## Computed maximum zone-centre phonon frequency without LO shift, density and lattice parameter a across crystals with the spinel structure

This table covers 6 crystals with the spinel structure. Their maximum zone-centre phonon frequency without LO shift, density and lattice parameter a come from rigid-ion Morse calculations run in LAMMPS.

```
crystal  max. phonon at Γ, no LO shift (cm⁻¹)  density (g/cm³)  a (Å)
Sc2ZnO4                                   742              4.4  8.721
Mg2SnO4                                   829              4.7  8.660
Mg2GeO4                                   878              4.2  8.342
Mg2SiO4                                   881              3.4  8.153
Al2NiO4                                   958              4.5  8.064
Al2CoO4                                   935              4.5  8.064
```

As the lattice parameter a increases, the maximum zone-centre phonon frequency without LO shift mostly decreases.